# Calculated formation energy, effective hole mass and band gap of crystals that contain yttrium

For 17 crystals that contain yttrium, the formation energy, effective hole mass and band gap were calculated with r2SCAN using VASP. The results are collected in the following table. Mean atomic masses are included for reference. They follow from the formula and are not outputs of the calculations.

| crystal | formation energy (eV/atom) | hole mass (mₑ) | band gap (eV) | mean atomic mass (u) |
|---|---|---|---|---|
| Lu2YAlO6 (R-3) | −3.625 | 2.057 | 4.58 | 56.18 |
| Y2Cu3BiO6 (C2/m) | −2.073 | 1.738 | 2.58 | 56.12 |
| Y2ScAlO6 (P-6m2) | −3.729 | 1.504 | 3.59 | 34.57 |
| YNbO4 (P-4m2) | −3.272 | 1.404 | 2.08 | 40.97 |
| YGaO3 (P6_3/mmc) | −3.023 | 1.196 | 3.22 | 41.33 |
| YSc2AlInN5 (C2/m) | −1.463 | 0.734 | 1.48 | 39.07 |
| Y3Sc2InN6 (P3m1) | −1.705 | 0.621 | 0.86 | 46.29 |
| NaYS2 (R-3m) | −2.167 | 0.598 | 2.71 | 44.00 |
| CaY4CdSe8 (F-43m) | −1.992 | 0.575 | 1.75 | 81.42 |
| Y7AlN8 (Cm) | −1.787 | 0.489 | 1.55 | 47.59 |
| Y3Sc2GaN6 (P2/m) | −1.641 | 0.429 | 0.81 | 42.53 |
| YSc2GaN4 (I4/mmm) | −1.546 | 0.425 | 0.91 | 38.07 |
| YSc2InN4 (P4mm) | −1.550 | 0.415 | 0.80 | 43.71 |
| Y3Sc2InN6 (Cm) | −1.703 | 0.415 | 0.89 | 46.29 |
| Y6ScAlN8 (P2/m) | −1.857 | 0.399 | 0.61 | 44.84 |
| Y2ScAlN4 (I4/mmm) | −1.634 | 0.380 | 0.83 | 38.22 |
| Y5Sc3In4N12 (I-4m2) | −1.329 | 0.371 | 0.90 | 50.28 |

Crystals with a larger effective hole mass tend to have a larger band gap as well, although the relation is not strict. The tendency does not hold for Y3Sc2GaN6 and Y5Sc3In4N12: with 0.429 mₑ the effective hole mass of Y3Sc2GaN6 is larger than the 0.371 mₑ of Y5Sc3In4N12, while the band gap of Y3Sc2GaN6, 0.81 eV, is smaller than that of Y5Sc3In4N12, 0.90 eV.

Among the crystals in the table, 5 contain oxygen. Their mean effective hole mass is 1.580 mₑ, while that of the rest is 0.488 mₑ. Of the crystals in the table, Lu2YAlO6 has the largest effective hole mass at 2.057 mₑ, and Y5Sc3In4N12 the smallest at 0.371 mₑ.